Calculated substitution energy, change in volume per atom and distance to the site's neighbours of phosphorus-doped crystals that contain sulfur

This table collects r2SCAN+rVV10 results for the substitution energy, change in volume per atom and distance to the site's neighbours of 9 phosphorus-doped crystals that contain sulfur. I performed the calculations with the unnamed plane-wave code.

| crystal | crystal structure | defect | substitution energy (eV) | change in volume (%) | mean distance to neighbours (Å) |
|---|---|---|---|---|---|
| Cu2ZnSnS4 | I-4 | P-doped, cell of 32 atoms | 3.75 | 1.103 | 2.445 |
| Hf2PtS6 | P-3m1 | P-doped, cell of 36 atoms | 2.96 | -1.581 | 2.543 |
| TaS2 | R3m | P-doped, cell of 24 atoms | 2.09 | -0.497 | 2.454 |
| WMoS4 | P-3m1 | P-doped, cell of 48 atoms | 1.95 | -0.456 | 2.410 |
| W2Mo2TeS7 | P3m1 | P-doped, cell of 36 atoms | 1.78 | -0.605 | 2.414 |
| GeS | Pnma | P-doped, cell of 32 atoms | 1.64 | -1.141 | 2.394 |
| MoSeS | P-6m2 | P-doped, cell of 24 atoms | 1.42 | -1.270 | 2.380 |
| AgSbS | Pnma | P-doped, cell of 24 atoms | 1.16 | -0.529 | 2.427 |
| Cu3AsS4 | I-42m | P-doped, cell of 32 atoms | -0.61 | -1.333 | 2.102 |

In terms of distance to the site's neighbours, P-doped Hf2PtS6 (2.543 Å) and P-doped Cu3AsS4 (2.102 Å) mark the two ends of the set. As a rule, though not without exceptions, the crystals with a larger distance to the site's neighbours are also those whose substitution energy is higher. An exception is found for P-doped AgSbS and P-doped WMoS4: the distance to the site's neighbours of P-doped AgSbS is larger (2.427 Å against 2.410 Å), yet its substitution energy is lower (1.16 eV against 1.95 eV).